### Calculated values of Debye temperature, Young's modulus and Poisson's ratio across crystals that contain nickel

Below we give the Debye temperature, Young's modulus and Poisson's ratio for 11 crystals that contain nickel, as calculated with SevenNet-l3i5 in SevenNet 0.13.0.

```
crystal,structure,elastic Debye temperature (K),Young's modulus (GPa),Poisson's ratio
CoNi2IrSi8,P2/m,286.91,70,0.422
Co2Ni2RuSi10,R3m,333.92,80,0.422
CoNiO3,R3c,405.49,106,0.398
Al3NiCu,P3m1,437.13,127,0.333
NiPt4WMoSi5,Pm,273.24,130,0.386
Ni3Pd,P6_3/mmc,329.92,136,0.381
Al6NiRh3IrRu,Fmmm,364.15,155,0.368
CoNi2RuB4,Pm,489.97,191,0.385
TiNi3,Cu3Au type,448.97,199,0.352
FeNi3,Cu3Au type,468.77,224,0.310
Ni2Pt3Ir5,Cm,295.73,238,0.332
```

The Poisson's ratio and the Young's modulus run in opposite directions: where the Poisson's ratio is higher, the Young's modulus is usually lower. CoNi2RuB4 and Al3NiCu illustrate a departure: the Poisson's ratio is 0.385 for CoNi2RuB4 and 0.333 for Al3NiCu, but the Young's modulus of CoNi2RuB4 (191 GPa) is higher than that of Al3NiCu (127 GPa). Al3NiCu and Ni2Pt3Ir5 show that a similar Poisson's ratio (0.333, 0.332) does not imply a similar Young's modulus (127 GPa, 238 GPa).